Calculated mean nearest-neighbour distance, minimum optical phonon frequency and maximum zone-centre phonon frequency without LO shift, crystals of space group Immm that contain oxygen

Below are mean nearest-neighbour distance, minimum optical phonon frequency and maximum zone-centre phonon frequency without LO shift for 11 crystals of space group Immm that contain oxygen. All numbers come from our own PET-OMat-S calculations in UPET.

```
crystal   mean nearest-neighbour distance (Å)  min. optical phonon at Γ (cm⁻¹)  max. phonon at Γ, no LO shift (cm⁻¹)
Li2PdO2                                1.9734                              208                                 592.0
Si3GeO8                                1.7872                              183                                 876.8
Hf3VO8                                 2.0239                               51                                 782.2
Zr3HfO8                                2.1040                               48                                 753.0
Ag2PdO2                                2.1353                               40                                 461.3
Sr3Ni2O5                               2.1444                              -76                                 546.4
Ti2NbVO8                               1.9855                              -85                                 773.3
Zr3VO8                                 2.0276                             -102                                 751.4
Sr2PdO3                                2.1896                             -125                                 592.8
BaY2PdO5                               2.2337                             -204                                 803.1
BaY2PtO5                               2.2322                             -259                                 816.2
```

The minimum optical phonon frequency spans from -259 cm⁻¹ for BaY2PtO5 to 208 cm⁻¹ for Li2PdO2. The table shows the minimum optical phonon frequency mostly running against the mean nearest-neighbour distance: larger mean nearest-neighbour distance, lower minimum optical phonon frequency. Compare Zr3HfO8 with Ti2NbVO8: the mean nearest-neighbour distance of Zr3HfO8 is larger (2.1040 Å against 1.9855 Å), and still its minimum optical phonon frequency is higher, at 48 cm⁻¹ against -85 cm⁻¹. Negative entries in the phonon table stand for imaginary frequencies. An imaginary frequency means that the structure is not stable in this form.